The table below lists the band gaps of 6 crystals of the WC type, as calculated with PBE in the unnamed code. The mean atomic mass is included for reference. It is obtained from the formula and does not depend on the calculations.

```
crystal,band gap (eV),mean atomic mass (u)
ZrC,0.00,52
GaH,0.00,35
CaBi,0.00,125
MgS,1.28,28
MgSe,0.45,52
MgO,3.02,20
```

The series MgO 3.02 eV, MgS 1.28 eV, MgSe 0.45 eV differs only in one element, taken from successive rows of the same group. Its band gap falls throughout. Crystals with a larger band gap tend to have a lower mean atomic mass, although the relation is not strict. This does not hold for MgSe and GaH. The band gap is 0.45 eV for MgSe and 0.00 eV for GaH, while the mean atomic mass is 52 u and 35 u, so the mean atomic mass of MgSe is higher. The 3 crystals that contain magnesium have a mean band gap of 1.58 eV, compared with 0.00 eV for the others.